**Table of maximum zone-centre phonon frequency without LO shift and shear modulus for crystals of space group I4/mmm that contain oxygen**

Each of the 13 crystals of space group I4/mmm that contain oxygen in this table comes with its maximum zone-centre phonon frequency without LO shift and shear modulus, as calculated with MACE-MPA-0 in MACE 0.3.16.

| crystal | max. phonon at Γ, no LO shift (cm⁻¹) | shear modulus (GPa) |
|---|---|---|
| Rb2K2Br2O | 275.6 | 7.6 |
| La2PO2 | 459.9 | 18.2 |
| Cd5Se4O | 468.6 | 25.4 |
| Sr5Se4O | 356.1 | 29.7 |
| Na5In3O4 | 411.5 | 29.8 |
| Na5Au3O4 | 542.1 | 30.6 |
| Y4Sb2O | 411.4 | 31.1 |
| Ba3Bi2O6 | 538.4 | 34.5 |
| SrO2 | 876.3 | 40.4 |
| Ba3Ga2O6 | 556.3 | 43.1 |
| Li2PbSb2O7 | 703.6 | 68.5 |
| K2La2Si3O10 | 990.8 | 73.4 |
| Zr2Hf3O10 | 691.5 | 96.3 |

No crystal in the table exceeds the shear modulus of Zr2Hf3O10, at 96.3 GPa, and none falls below that of Rb2K2Br2O, at 7.6 GPa. A higher maximum zone-centre phonon frequency without LO shift mostly comes with a higher shear modulus. Compare Cd5Se4O with Y4Sb2O. Cd5Se4O has a higher maximum zone-centre phonon frequency without LO shift, 468.6 cm⁻¹ against 411.4 cm⁻¹, and still its shear modulus, at 25.4 GPa, is lower than that of Y4Sb2O, at 31.1 GPa.